## Crystals of space group R3m compared by minimum direct gaps

Using PBE0 in VASP, we obtained the minimum direct gaps of 12 crystals of space group R3m. The table shows them. The structures come from an earlier relaxation with PBE. The mean atomic mass comes from the chemical formula, not from the calculations.

```
crystal      mean atomic mass (u)  minimum direct gap (eV)
GaInSb2                       107                      0.3
CdHgTeSe                      130                      0.9
Mg2ZnHgTe4                    103                      1.9
ZrTiPb2O6                      65                      5.1
CdSiN2                         42                      1.1
ScAlMgO4                       23                      6.6
Ge2SiN4                        33                      3.9
Al2AsP                         40                      3.6
ZnSiN2                         30                      2.6
LiCuBrCl                       46                      3.8
Al2GaIn2Sb5                    96                      1.1
LiCuIBr                        69                      3.6
```

The largest minimum direct gap in the table belongs to ScAlMgO4 (6.6 eV). The smallest minimum direct gap belongs to GaInSb2 (0.3 eV). The mean atomic mass largely runs against the minimum direct gap. Crystals with a larger minimum direct gap mostly show a lower mean atomic mass.

Compare ZrTiPb2O6 with ZnSiN2. The minimum direct gap of ZrTiPb2O6 is larger, at 5.1 eV against 2.6 eV. But its mean atomic mass is higher, at 65 u against 30 u. LiCuIBr and CdSiN2 form another counterexample. The minimum direct gap of LiCuIBr is larger (3.6 eV against 1.1 eV), while its mean atomic mass is higher (69 u against 42 u).